For 8 films with (111) faces, the work function and density of states near the Fermi level were calculated with PW91 using GPAW. The results are tabulated below. Before these runs, the structures had been relaxed using PBE.

```
crystal      crystal structure                     film  work function (eV)  DOS within 0.2 eV of the Fermi level (states/eV per atom)
Co5Pt2(111)                  –  14 Å, Pt at the surface                5.30                                                       1.04
CoSi2(111)                   –  12 Å, Si at the surface                4.96                                                       0.53
Fe4Ni(111)                   –   8 Å, Ni at the surface                4.48                                                       1.01
Fe4Ag(111)                   –   8 Å, Ag at the surface                4.20                                                       0.85
TiH2(111)             fluorite                    5.1 Å                4.20                                                       0.69
Fe(111)                      –   8 Å, Fe at the surface                3.92                                                       1.18
Co(111)                    fcc                   10.2 Å                3.87                                                       1.19
MnFe4(111)                   –   8 Å, Mn at the surface                3.73                                                       1.38
```

The table showed a tendency for the density of states near the Fermi level to be lower in crystals whose work function was larger. One case ran the other way: Co5Pt2(111), with the larger work function (5.30 eV against 4.20 eV for TiH2(111)), had a density of states near the Fermi level of 1.04 states/eV per atom, higher than the 0.69 states/eV per atom of TiH2(111). The mean work function was 4.71 eV among the 3 crystals that contain cobalt and 4.11 eV among the rest. The work function ranged from 3.73 eV for MnFe4(111) up to 5.30 eV for Co5Pt2(111).